## Formation energy, maximum atomic spin moment and band gap on the k-point mesh of crystals that contain vanadium

The table lists the formation energy, maximum atomic spin moment and band gap on the k-point mesh of 11 crystals that contain vanadium, calculated with PBE+U in VASP. A gap below 0.1 eV counts as zero. The formula alone fixes the mean atomic mass, so it is not a calculated result.

<table>
<tr><th>crystal</th><th>structure</th><th>mean atomic mass (u)</th><th>formation energy (eV/atom)</th><th>max. spin moment of an atom (μB)</th><th>gap on the k-point mesh (eV)</th></tr>
<tr><td>Rb3Ti7VO17</td><td>Cm</td><td>33</td><td>-3.21</td><td>1.85</td><td>1.37</td></tr>
<tr><td>V4Al6O15</td><td>P1</td><td>24</td><td>-2.91</td><td>1.88</td><td>1.98</td></tr>
<tr><td>LiV8O13</td><td>P1</td><td>28</td><td>-2.46</td><td>1.93</td><td>1.14</td></tr>
<tr><td>RbK2VO4</td><td>P-1</td><td>35</td><td>-2.30</td><td>0.00</td><td>3.96</td></tr>
<tr><td>V4Bi2O11</td><td>C2/m</td><td>47</td><td>-2.23</td><td>1.06</td><td>1.15</td></tr>
<tr><td>V4Mn3CdO12</td><td>C2/m</td><td>34</td><td>-2.21</td><td>4.53</td><td>0.65</td></tr>
<tr><td>V3Ga2InO9</td><td>P2_1</td><td>37</td><td>-2.20</td><td>1.93</td><td>0.82</td></tr>
<tr><td>Na2VTeO6</td><td>R3</td><td>32</td><td>-2.08</td><td>1.00</td><td>1.95</td></tr>
<tr><td>VMnCr2O8</td><td>C2/m</td><td>28</td><td>-2.00</td><td>2.89</td><td>0.33</td></tr>
<tr><td>LiVPtO4</td><td>Imma</td><td>45</td><td>-1.91</td><td>1.89</td><td>1.47</td></tr>
<tr><td>V2CuAgO4</td><td>Cm</td><td>42</td><td>-1.81</td><td>1.91</td><td>1.00</td></tr>
</table>

The maximum atomic spin moment peaks at 4.53 μB for V4Mn3CdO12 and bottoms out at 0.00 μB for RbK2VO4. A larger maximum atomic spin moment tends to go with a smaller band gap on the k-point mesh. V4Al6O15 and V4Bi2O11 go against this tendency: V4Al6O15 has the larger maximum atomic spin moment (1.88 μB against 1.06 μB), yet its band gap on the k-point mesh is larger (1.98 eV against 1.15 eV).